### Computed band gap, volume per atom and density of selected crystals that contain bromine

This table reports calculated band gap, volume per atom and density for 15 crystals that contain bromine. The calculations used WC in SIESTA. The column for mean atomic mass is derived from the formula and does not depend on the calculations. Band gaps calculated with WC are usually smaller than measured ones.

| crystal | structure | mean atomic mass (u) | band gap (eV) | volume per atom (Å³) | density (g/cm³) |
|---|---|---|---|---|---|
| CaHBr | P6_3/mmc | 40 | 3.18 | 18.430 | 3.63 |
| AgS4Br | I4_1/a | 53 | 0.00 | 25.450 | 3.44 |
| CaBr2 | rutile | 67 | 4.33 | 33.082 | 3.34 |
| Sr2BrN | R-3m | 67 | 1.97 | 23.868 | 4.68 |
| Sr2Br2O | Cmmm | 70 | 3.19 | 25.368 | 4.60 |
| Y2AsBr3 | P4/mmm | 82 | 0.00 | 29.636 | 4.60 |
| Cs2ScCuBr6 | P4/mmm | 85 | 0.00 | 30.336 | 4.67 |
| YInAsBr3 | Pmmm | 86 | 0.00 | 30.378 | 4.72 |
| Au2BrO3 | R-3m | 87 | 0.00 | 16.382 | 8.82 |
| Cs2BrF | Heusler | 91 | 4.87 | 31.554 | 4.80 |
| Cs2AgAsBr6 | Fm-3m | 93 | 0.58 | 31.964 | 4.82 |
| Cs2CuSbBr6 | P4/mmm | 93 | 0.00 | 32.834 | 4.71 |
| LaBr3 | P6_3/m | 95 | 3.11 | 30.437 | 5.16 |
| MgPb2Br6 | P-3m1 | 102 | 2.61 | 30.359 | 5.58 |
| BaPbBr6 | R-3m | 103 | 0.00 | 33.601 | 5.09 |

With 8.82 g/cm³, Au2BrO3 shows the highest density of the crystals listed, whereas CaBr2 shows the lowest density, 3.34 g/cm³. For the majority of entries, a higher mean atomic mass is accompanied by a higher density.

Comparing BaPbBr6 with Au2BrO3 gives a counterexample. The mean atomic mass of BaPbBr6 (103 u) exceeds that of Au2BrO3 (87 u), while the density of BaPbBr6 (5.09 g/cm³) is lower than that of Au2BrO3 (8.82 g/cm³). BaPbBr6 has heavier atoms than Au2BrO3 and is nonetheless less dense. The explanation is its larger volume per atom, 33.601 Å³ against 16.382 Å³, since density is the mean atomic mass over the volume per atom.